**Computed mean nearest-neighbour distance, layer spacing and energy above the bulk for sheets that contain zirconium**

The table below lists the mean nearest-neighbour distance, layer spacing and energy above the bulk of 10 sheets that contain zirconium, calculated with PET-MAD-S 1.6+D3(BJ) in UPET.

| crystal | form | mean nearest-neighbour distance (Å) | layer spacing (Å) | energy above the bulk (J/m²) |
|---|---|---|---|---|
| ZrTe5 | 3 layers | 2.88 | 7.3136 | 0.29 |
| ZrHfSe4 | 2 layers | 2.67 | 6.1750 | 0.34 |
| ZrHf2Se6 | 2 layers | 2.67 | 6.1904 | 0.34 |
| ZrSnSe3S | 2 layers | 2.65 | 6.1732 | 0.33 |
| ZrPtSn2Se8 | 2 layers | 2.61 | 6.1155 | 0.33 |
| Zr3Se2S4 | 2 layers | 2.59 | 5.9345 | 0.35 |
| ZrHfSe2S2 | 2 layers | 2.59 | 6.0819 | 0.36 |
| ZrHf3Se3S5 | 2 layers | 2.57 | 6.0075 | 0.35 |
| ZrS2 | 3 layers | 2.57 | 5.7848 | 0.37 |
| ZrHf3S8 | 2 layers | 2.54 | 5.8263 | 0.35 |

A crystal with a larger layer spacing usually also has a larger mean nearest-neighbour distance, with some exceptions. The trend does not hold for ZrHf3Se3S5 and Zr3Se2S4. Although the layer spacing of ZrHf3Se3S5 is larger, at 6.0075 Å compared with 5.9345 Å, its mean nearest-neighbour distance is smaller: 2.57 Å against 2.59 Å. Of all entries, ZrTe5 shows the largest mean nearest-neighbour distance and ZrHf3S8 the smallest, with values of 2.88 Å and 2.54 Å.